### Longitudinal speed of sound and density of crystals of two elements

We calculate the longitudinal speed of sound and density of 20 crystals of two elements with PBE in GPAW and collect the values in the table below. The mean atomic mass is not a result of the calculations but follows from the formula.

```json
[
  {"crystal": "MgS", "structure": "rock salt", "longitudinal speed of sound (km/s)": 7.4, "density (g/cm³)": 2.6, "mean atomic mass (u)": 28},
  {"crystal": "AlF3", "structure": "ReO3 type", "longitudinal speed of sound (km/s)": 8.9, "density (g/cm³)": 2.9, "mean atomic mass (u)": 21},
  {"crystal": "Si2Ge", "structure": "I4_1/amd", "longitudinal speed of sound (km/s)": 6.9, "density (g/cm³)": 3.3, "mean atomic mass (u)": 43},
  {"crystal": "GaP", "structure": "zinc blende", "longitudinal speed of sound (km/s)": 6.1, "density (g/cm³)": 3.9, "mean atomic mass (u)": 50},
  {"crystal": "TiO2", "structure": "rutile", "longitudinal speed of sound (km/s)": 9.3, "density (g/cm³)": 4.1, "mean atomic mass (u)": 27},
  {"crystal": "MgTe", "structure": "P6_422", "longitudinal speed of sound (km/s)": 3.7, "density (g/cm³)": 4.2, "mean atomic mass (u)": 76},
  {"crystal": "Al3Co", "structure": "Cu3Au type", "longitudinal speed of sound (km/s)": 7.0, "density (g/cm³)": 4.2, "mean atomic mass (u)": 35},
  {"crystal": "CuS", "structure": "zinc blende", "longitudinal speed of sound (km/s)": 4.9, "density (g/cm³)": 4.4, "mean atomic mass (u)": 48},
  {"crystal": "CrH2", "structure": "fluorite", "longitudinal speed of sound (km/s)": 7.7, "density (g/cm³)": 5.2, "mean atomic mass (u)": 18},
  {"crystal": "InI", "structure": "CsCl type", "longitudinal speed of sound (km/s)": 2.2, "density (g/cm³)": 5.3, "mean atomic mass (u)": 121},
  {"crystal": "InS", "structure": "rock salt", "longitudinal speed of sound (km/s)": 3.7, "density (g/cm³)": 5.3, "mean atomic mass (u)": 73},
  {"crystal": "MgAg", "structure": "CsCl type", "longitudinal speed of sound (km/s)": 4.2, "density (g/cm³)": 5.9, "mean atomic mass (u)": 66},
  {"crystal": "InAs", "structure": "rock salt", "longitudinal speed of sound (km/s)": 3.8, "density (g/cm³)": 6.7, "mean atomic mass (u)": 95},
  {"crystal": "SnO2", "structure": "P4_2/mnm", "longitudinal speed of sound (km/s)": 6.6, "density (g/cm³)": 6.7, "mean atomic mass (u)": 50},
  {"crystal": "NiO", "structure": "R-3m", "longitudinal speed of sound (km/s)": 6.6, "density (g/cm³)": 6.7, "mean atomic mass (u)": 37},
  {"crystal": "Sn3N4", "structure": "Fd-3m", "longitudinal speed of sound (km/s)": 6.3, "density (g/cm³)": 7.2, "mean atomic mass (u)": 59},
  {"crystal": "RuTe2", "structure": "Pa-3", "longitudinal speed of sound (km/s)": 5.0, "density (g/cm³)": 8.8, "mean atomic mass (u)": 119},
  {"crystal": "LiHg", "structure": "CsCl type", "longitudinal speed of sound (km/s)": 2.5, "density (g/cm³)": 9.3, "mean atomic mass (u)": 104},
  {"crystal": "Ta3Nb", "structure": "Fm-3m", "longitudinal speed of sound (km/s)": 4.3, "density (g/cm³)": 14.5, "mean atomic mass (u)": 159},
  {"crystal": "AuPt", "structure": "WC type", "longitudinal speed of sound (km/s)": 3.6, "density (g/cm³)": 19.3, "mean atomic mass (u)": 196}
]
```

Crystals with a higher longitudinal speed of sound mostly have a lower mean atomic mass. RuTe2 breaks the pattern relative to InS. Its longitudinal speed of sound is higher (5.0 km/s against 3.7 km/s), and still its mean atomic mass is higher (119 u against 73 u). Ta3Nb and MgTe also break the tendency: Ta3Nb has the higher longitudinal speed of sound (4.3 km/s against 3.7 km/s), yet its mean atomic mass is higher than that of MgTe (159 u against 76 u). Of the crystals, 3 contain indium. Their mean longitudinal speed of sound is 3.2 km/s, compared with 5.9 km/s for the rest. InI shows the lowest longitudinal speed of sound, 2.2 km/s, and TiO2 the highest, 9.3 km/s.